### Density, lattice parameter b and volume per atom calculated for crystals of space group Pnma that contain copper

The 6 crystals of space group Pnma that contain copper in the table below were treated with PBEsol in Quantum ESPRESSO 7.5, and their calculated density, lattice parameter b and volume per atom are listed. The mean atomic mass given in the table is derived from the composition alone and is not a result of the calculations.

| crystal | mean atomic mass (u) | density (g/cm³) | b (Å) | volume per atom (Å³) |
|---|---|---|---|---|
| YCu | 76.2 | 6.13 | 4.4139 | 20.638 |
| CuAgS | 67.8 | 6.67 | 3.9418 | 16.882 |
| Cu2Ge | 66.6 | 8.62 | 3.7067 | 12.820 |
| CuAsS | 56.8 | 5.00 | 3.7539 | 18.871 |
| Ca2Cu | 47.9 | 2.74 | 4.1075 | 28.996 |
| MgCuP | 39.6 | 4.55 | 3.8159 | 14.452 |

At 4.4139 Å, the lattice parameter b of YCu is the largest in the set. The smallest value, 3.7067 Å, belongs to Cu2Ge. The lattice parameter b and the volume per atom broadly increase together across the table. This tendency is not without exceptions. YCu has a larger lattice parameter b than Ca2Cu (4.4139 Å against 4.1075 Å), yet its volume per atom is smaller (20.638 Å³ against 28.996 Å³).